Computed volume per atom, formation energy and bulk modulus across crystals that contain niobium

Calculations with rVV10, carried out in the unnamed code, give the volume per atom, formation energy and bulk modulus of the 12 crystals that contain niobium listed below.

| crystal | volume per atom (Å³) | formation energy (eV/atom) | bulk modulus (GPa) |
|---|---|---|---|
| Ta3NbS8 (P-3m1) | 19.99 | -1.1441 | 47.0 |
| TaNbS4 (P-6m2) | 19.79 | -1.1633 | 52.9 |
| NbReMo2S8 (P-6m2) | 18.91 | -0.8589 | 53.3 |
| NbMoS4 (C2/m) | 19.31 | -1.0595 | 54.3 |
| Nb2S3O (Pm) | 18.90 | -1.4629 | 51.3 |
| TaNbS4 (P-3m1) | 19.78 | -1.1631 | 53.0 |
| NbMoS4 (P-6m2) | 19.29 | -1.0531 | 55.5 |
| NbSn3S8 (P-3m1) | 23.20 | -0.6100 | 37.3 |
| NbBr3O (C2/m) | 24.85 | -1.6733 | 25.9 |
| ZrNb3S8 (P-3m1) | 20.57 | -1.2578 | 46.1 |
| NbRuS4 (P-6m2) | 19.12 | -0.7218 | 55.8 |
| NbTeSe (P-3m1) | 25.38 | -0.5498 | 39.0 |

A tendency can be seen for the bulk modulus to be lower in crystals whose volume per atom is larger. NbMoS4 (C2/m) and Nb2S3O run against this tendency: the volume per atom of NbMoS4 (C2/m) is larger (19.31 Å³ against 18.90 Å³), yet its bulk modulus is higher (54.3 GPa against 51.3 GPa). Another counterexample is provided by NbMoS4 (P-6m2) and NbReMo2S8. With 19.29 Å³, NbMoS4 (P-6m2) has a larger volume per atom than NbReMo2S8, which has 18.91 Å³, but the bulk modulus of NbMoS4 (P-6m2), 55.5 GPa, is higher than that of NbReMo2S8, 53.3 GPa. A mean bulk modulus of 54.4 GPa is found for the 3 crystals that contain molybdenum, compared with 45.4 GPa for the others.